Table of density of states near the Fermi level and change in volume per atom for tin-doped crystals

r2SCAN+rVV10 calculations in the unnamed code gave the density of states near the Fermi level and change in volume per atom listed here for 12 tin-doped crystals.

| crystal | crystal structure | defect | DOS within 0.4 eV of the Fermi level (states/eV per atom) | change in volume (%) |
|---|---|---|---|---|
| TaWMo2N4 | P-6m2 | Sn-doped, cell of 32 atoms | 0.299 | 2.3 |
| ScGeSbTe4 | R3m | Sn-doped, cell of 28 atoms | 0.114 | -0.2 |
| Mg2AlIn | P2/m | Sn-doped, cell of 32 atoms | 0.387 | 1.3 |
| Al2Pt | antifluorite | Sn-doped, cell of 48 atoms | 0.348 | 1.6 |
| MnAl12 | Im-3 | Sn-doped, cell of 26 atoms | 0.283 | 2.2 |
| Ti2GaN | P6_3/mmc | Sn-doped, cell of 32 atoms | 0.421 | 1.2 |
| Sc2BiP | P6_3/mmc | Sn-doped, cell of 32 atoms | 0.482 | -0.6 |
| Ge3Sb2Se6 | R3m | Sn-doped, cell of 33 atoms | 0.127 | -0.2 |
| VO2 | P4_2/mnm | Sn-doped, cell of 24 atoms | 0.374 | 3.2 |
| YSi3 | I4/mmm | Sn-doped, cell of 32 atoms | 0.344 | 2.1 |
| FeGe2 | I4/mcm | Sn-doped, cell of 24 atoms | 0.403 | 3.0 |
| Al8NiCuMo2 | P4/mmm | Sn-doped, cell of 24 atoms | 0.180 | 1.4 |

Sn-doped VO2 tops the table in change in volume per atom with 3.2 %, while Sn-doped Sc2BiP is at the bottom with -0.6 %. In this table, density of states near the Fermi level and change in volume per atom show no clear relation.